Sheets that contain zirconium: energy above the bulk, mean nearest-neighbour distance, work function and layer spacing

All 11 sheets that contain zirconium in the table were run through GPAW 26.7.0 with PBE+D3(BJ) to obtain their energy above the bulk, mean nearest-neighbour distance, work function and layer spacing.

```
crystal         form  energy above the bulk (J/m²)  mean nearest-neighbour distance (Å)  work function (eV)  layer spacing (Å)
ZrSnSe4     2 layers                          0.41                                2.690                 5.9              6.089
ZrTiSe4     2 layers                          0.53                                2.587                 5.3              5.990
ZrTaS4      2 layers                          0.52                                2.486                 5.3              5.763
ZrHfSe6     2 layers                          0.45                                2.575                 5.2              9.244
ZrSnTe4     2 layers                          0.48                                2.895                 5.2              6.606
ZrSe3       2 layers                          0.45                                2.566                 5.1              9.263
ZrHf2TaSe8  2 layers                          0.50                                2.637                 5.0              6.096
ZrHfTaSe6   2 layers                          0.53                                2.631                 5.0              6.090
ZrTiTe4     3 layers                          0.65                                2.792                 4.9              6.488
ZrTe2       5 layers                          0.62                                2.883                 4.9              6.545
Zr3TaTe8    2 layers                          0.62                                2.846                 4.7              6.567
```

Crystals with a higher energy above the bulk tend to have a smaller work function, though not in every case. Not every pair follows the tendency. The energy above the bulk of ZrTiSe4 is higher than that of ZrSe3 (0.53 J/m² versus 0.45 J/m²), while its work function of 5.3 eV is larger than the 5.1 eV of ZrSe3. Averaged over the 4 crystals that contain tellurium, the work function is 4.9 eV. The remaining crystals average 5.3 eV. At the top of the range sits ZrSnSe4, with a work function of 5.9 eV. Zr3TaTe8 is at the bottom with 4.7 eV.